## The effective electron mass and band gap of crystals of three elements

For this part of the work we calculated the effective electron mass and band gap of 8 crystals of three elements, using PBE as implemented in CP2K 2026.2, and the results are collected in the table below. Before these calculations, the crystal structures had been relaxed with PBEsol.

| crystal | structure | electron mass (mₑ) | band gap (eV) |
|---|---|---|---|
| TaGaC2 | P6_3mc | 0.42 | 0.588 |
| Rb4HCl3 | P4/mmm | 0.51 | 3.280 |
| SiPb6O8 | P6_3mc | 0.38 | 2.235 |
| Hf5SiN8 | R-3m | 0.35 | 1.161 |
| HfSi2O6 | C222 | 0.58 | 4.994 |
| ZrHf3O8 | P2_1 | 1.35 | 3.813 |
| LaAl3O6 | P3m1 | 1.38 | 2.391 |
| Si7GeC8 | R3m | 0.45 | 1.722 |

The largest band gap in the table belongs to HfSi2O6 (4.994 eV), and the smallest to TaGaC2 (0.588 eV). Looking across the table, the band gap and the effective electron mass mostly move together, so that a larger band gap usually comes with a larger effective electron mass. This tendency does not hold everywhere. HfSi2O6 has a larger band gap than LaAl3O6 (4.994 eV against 2.391 eV), yet its effective electron mass of 0.58 mₑ is smaller than the 1.38 mₑ of LaAl3O6. The mean band gap of the 4 crystals that contain oxygen is 3.358 eV. The crystals that remain have a mean band gap of 1.688 eV.